# Minimum optical phonon frequency, mean nearest-neighbour distance and maximum zone-centre phonon frequency without LO shift for a set of crystals of space group P6/mmm that contain nickel

Below are minimum optical phonon frequency, mean nearest-neighbour distance and maximum zone-centre phonon frequency without LO shift of 14 crystals of space group P6/mmm that contain nickel. They come from PBEsol calculations run in VASP.

| crystal | min. optical phonon at Γ (cm⁻¹) | mean nearest-neighbour distance (Å) | max. phonon at Γ, no LO shift (cm⁻¹) |
|---|---|---|---|
| ScNi3B2 | 154 | 2.1859 | 630.25 |
| LaNi3B2 | 124 | 2.2583 | 522.70 |
| LaNi2 | 105 | 2.5624 | 244.82 |
| SrNi5 | 99 | 2.4872 | 287.54 |
| ThNi2 | 98 | 2.5582 | 243.09 |
| In2Ni3Sn | 85 | 2.5980 | 254.19 |
| NiSn | 82 | 2.6079 | 255.28 |
| InNi | 72 | 2.6068 | 249.06 |
| SrNi2Ag3 | 69 | 2.7051 | 241.52 |
| In2Ni3Sb | 61 | 2.6003 | 255.45 |
| In2Ni3Au | 28 | 2.5770 | 247.15 |
| In2Ni3Ag | 18 | 2.5841 | 250.29 |
| NiPd | -119 | 2.4685 | 303.17 |
| NiC6 | -139 | 1.5491 | 1488.55 |

The mean nearest-neighbour distance ranges from 1.5491 Å for NiC6 to 2.7051 Å for SrNi2Ag3. Where the mean nearest-neighbour distance is larger, the maximum zone-centre phonon frequency without LO shift is usually lower. NiSn and ThNi2 go against the tendency. The mean nearest-neighbour distance is larger for NiSn, at 2.6079 Å against 2.5582 Å. Its maximum zone-centre phonon frequency without LO shift is still higher, at 255.28 cm⁻¹ against 243.09 cm⁻¹. Negative frequencies in the phonon table stand for imaginary frequencies. An imaginary frequency means the structure is not stable in this form.